Listed below are 19 point defects in crystals that contain manganese with their change in volume per atom and density of states near the Fermi level. All values were calculated with r2SCAN, using the unnamed code.

| crystal | crystal structure | defect | change in volume (%) | DOS within 0.4 eV of the Fermi level (states/eV per atom) |
|---|---|---|---|---|
| MnNi3O4 | P2/m | Fe-doped, cell of 32 atoms | -0.4 | 0.13 |
| MnB2 | P6/mmm | Zn-doped, cell of 24 atoms | 2.7 | 0.17 |
| MnAl12 | Im-3 | Co-doped, cell of 52 atoms | -0.1 | 0.28 |
| LiMnPd2 | Heusler | Sn-doped, cell of 32 atoms | 2.3 | 0.29 |
| MnAlGe | P4/nmm | Sb-doped, cell of 24 atoms | 3.4 | 0.35 |
| MnGaGe | P4/nmm | Si-doped, cell of 24 atoms | -1.9 | 0.45 |
| MnAl2Si | P6_3/mmc | Zn-doped, cell of 32 atoms | 0.0 | 0.48 |
| MnNi | CsCl type | Pd-doped, cell of 32 atoms | 1.5 | 0.48 |
| MnCo2Sn | Heusler | Bi-doped, cell of 32 atoms | 1.0 | 0.50 |
| Ta2V3Mn | R-3m | 12.5% Ti | -0.3 | 0.53 |
| MnRhSb | half-Heusler | In-doped, cell of 24 atoms | 0.4 | 0.60 |
| Mn3Co3Pt2 | P4mm | 25% Au | 1.0 | 0.61 |
| MnNi3 | Cu3Au type | Fe-doped, cell of 32 atoms | 0.7 | 0.63 |
| Mn2Fe3Ni7 | Fmmm | 14.3% Ag | 5.4 | 0.64 |
| MnGaCo2 | Heusler | Pb-doped, cell of 32 atoms | 2.9 | 0.79 |
| Mn2Al | I4/mmm | Co-doped, cell of 27 atoms | -0.1 | 0.81 |
| MnPt8 | I4/mmm | Ni-doped, cell of 27 atoms | -0.9 | 1.00 |
| MnPt7 | Fm-3m | Fe-doped, cell of 32 atoms | -0.3 | 1.02 |
| Ti3Mn8Al | P3m1 | Zr-doped, cell of 36 atoms | 1.2 | 1.05 |

In this set, the density of states near the Fermi level does not follow the change in volume per atom in any clear way. Mn2Fe3Ni7 with 14.3% Ag has the largest change in volume per atom in the table, at 5.4 %, and Si-doped MnGaGe the smallest, at -1.9 %.